## Crystals of space group R-3c: band gaps

Using CP2K 2026.2 and the PBE method, we computed the band gaps for 11 crystals of space group R-3c, and the table gathers them in one place. These calculations start from structures that had already been relaxed, using PBEsol rather than the method applied here. One column is different in kind: the mean atomic mass is simply worked out from the formula of each crystal.

| crystal | mean atomic mass (u) | band gap (eV) |
|---|---|---|
| CaCO3 | 20.02 | 5.1 |
| Ga2O3 | 37.49 | 2.7 |
| AlBiO3 | 56.79 | 2.4 |
| Cs6Br3ClO | 98.97 | 2.1 |
| LaCrO3 | 47.78 | 1.7 |
| BaSnO3 | 60.81 | 0.8 |
| In2S3 | 65.16 | 0.5 |
| Sr3LiIrO6 | 50.73 | 0.0 |
| Ni3C | 47.02 | 0.0 |
| Ti3O2 | 35.12 | 0.0 |
| LiOsO3 | 49.03 | 0.0 |

Knowing the mean atomic mass of a crystal here tells us little about its band gap.